Distance to the site's neighbours and change in volume per atom of point defects in crystals that contain magnesium

For 10 point defects in crystals that contain magnesium, the distance to the site's neighbours and change in volume per atom were obtained from SevenNet-0 calculations carried out in SevenNet, and the results are compiled below.

```
crystal      crystal structure                      defect  mean distance to neighbours (Å)  change in volume (%)
Mg3B2S6                   Pnnm                    16.7% Sb                            2.764                 2.780
MgZnO2                    R-3m   F-doped, cell of 28 atoms                            2.294                 2.667
Mg2GeO4                 spinel   P-doped, cell of 56 atoms                            2.074                 2.514
Mg2Zn3O5                   R3m   N-doped, cell of 30 atoms                            2.010                 0.350
MgZn6CdO8                   Cm   N-doped, cell of 32 atoms                            2.005                 0.170
Mg3PbTe2Se2                R3m  Ag-doped, cell of 32 atoms                            2.928                 0.162
MgGa2O4                 spinel  Li-doped, cell of 28 atoms                            2.015                 0.070
MgZn5Cd2O8                P3m1  Ga-doped, cell of 48 atoms                            1.908                -0.269
MgSnN2                     R3m   O-doped, cell of 28 atoms                            2.100                -0.377
Mg3Se2S                  P-3m1                    16.7% Al                            2.624                -1.151
```

A clear connection between change in volume per atom and distance to the site's neighbours cannot be established from these data. The upper end of the change in volume per atom range is occupied by Mg3B2S6 with 16.7% Sb (2.780 %) and the lower end by Mg3Se2S with 16.7% Al (-1.151 %).